Results for crystals that contain aluminium: volume per atom and density

The following table holds calculated values of the volume per atom and density for 9 crystals that contain aluminium. The calculations were done with PET-MAD-S 1.6+D3(BJ) in UPET 0.3.1.

| crystal | structure | volume per atom (Å³) | density (g/cm³) |
|---|---|---|---|
| AlAgTe2 | I-42d | 30.12 | 5.38 |
| TaNbAl2O8 | Cm | 11.81 | 5.34 |
| ScAlGaN3 | I4mm | 9.62 | 5.29 |
| AlInAs2 | R3m | 25.19 | 4.81 |
| Al2SbAs | R3m | 25.76 | 4.04 |
| ScAl3B2N6 | P1 | 9.06 | 3.54 |
| Al2SeS | P-3m1 | 23.25 | 2.95 |
| K2AlAgCl6 | Fm-3m | 24.81 | 2.85 |
| Al5AsP4 | R3m | 20.69 | 2.68 |

The volume per atom is largest for AlAgTe2 (30.12 Å³) and smallest for ScAl3B2N6 (9.06 Å³). In this table, the volume per atom does not follow the density in any clear way. Density is calculated here as mean atomic mass over volume per atom. When u and Å³ are used, a factor of 1.6605 gives the value in g/cm³. AlAgTe2 and TaNbAl2O8 have nearly the same density (5.38 g/cm³ and 5.34 g/cm³), but clearly different volumes per atom: 30.12 Å³ and 11.81 Å³.